# Calculated electron affinity and minimum direct gap of films with (11-20) faces

The table lists the electron affinity and minimum direct gap of 10 films with (11-20) faces, calculated with PBEsol in GPAW.

| crystal | crystal structure | film | electron affinity (eV) | minimum direct gap (eV) |
|---|---|---|---|---|
| KYF4(11-20) | R-3m | 7.9 Å | 1.1 | 6.5 |
| YAlN2(11-20) | P3m1 | 3.5 Å | 1.9 | 1.8 |
| NaS(11-20) | P6_3/mmc | 4.5 Å | 2.0 | 1.8 |
| AlN(11-20) | wurtzite | 7.8 Å | 3.0 | 2.8 |
| NaAuSe(11-20) | P6_3/mmc | 4.4 Å | 3.1 | 0.5 |
| AlGaBSb3(11-20) | P3m1 | 4.1 Å | 3.9 | 1.3 |
| Mg2AsCl(11-20) | R3m | 6.5 Å | 4.0 | 0.7 |
| Mg5Si5Sb2As8(11-20) | – | 10 Å, Sb at the surface | 4.3 | 0.3 |
| BiAs(11-20) | R3m | 16.7 Å | 4.5 | 0.4 |
| InAlSb2(11-20) | P3m1 | 6.7 Å | 4.5 | 0.9 |

- As a rule, though not without exception, the crystals with a larger minimum direct gap show a smaller electron affinity.
- InAlSb2(11-20) and NaAuSe(11-20) run against this tendency. The minimum direct gap of InAlSb2(11-20) is larger (0.9 eV against 0.5 eV), yet its electron affinity is larger (4.5 eV against 3.1 eV).
- In terms of minimum direct gap, KYF4(11-20) (6.5 eV) and Mg5Si5Sb2As8(11-20) (0.3 eV) mark the two ends of the range.
- The 3 crystals that contain arsenic have a mean minimum direct gap of 0.5 eV, compared with 2.2 eV for the rest.